Below are the effective electron mass, mean nearest-neighbour distance and density for 9 crystals of two elements, calculated with PBE as implemented in GPAW. The mean atomic mass column comes straight from the chemical formula rather than from the calculations.

| crystal | electron mass (mₑ) | mean nearest-neighbour distance (Å) | mean atomic mass (u) | density (g/cm³) |
|---|---|---|---|---|
| In2O3 (R-3c) | 0.15 | 2.1521 | 55.5 | 7.00 |
| InI (CsCl type) | 0.30 | 3.6619 | 120.9 | 5.31 |
| B6P (R-3m) | 0.38 | 1.7680 | 13.7 | 2.59 |
| Ta2S5 (Pbam) | 0.40 | 2.3050 | 74.6 | 4.52 |
| GeO2 (P3_121) | 0.42 | 1.7801 | 34.9 | 4.02 |
| SnO2 (Cc) | 0.50 | 1.9551 | 50.2 | 3.62 |
| SiO2 (Pna2_1) | 0.55 | 1.6358 | 20.0 | 2.16 |
| Cs2Se3 (Cmc2_1) | 0.55 | 2.8869 | 100.5 | 4.13 |
| SiO2 (P6_322) | 0.57 | 1.6298 | 20.0 | 2.04 |

The effective electron mass is largest for SiO2 (P6_322), at 0.57 mₑ, and smallest for In2O3, at 0.15 mₑ. There is a general tendency for the effective electron mass to be smaller where the density is higher, with some exceptions. One pair that goes against the trend is Cs2Se3 and B6P. The density is 4.13 g/cm³ for Cs2Se3 and 2.59 g/cm³ for B6P, while the effective electron mass is 0.55 mₑ and 0.38 mₑ, so the effective electron mass of Cs2Se3 is larger despite its higher density.

The volumes from PBE are generally a little larger than measured ones, and the densities correspondingly a little too low.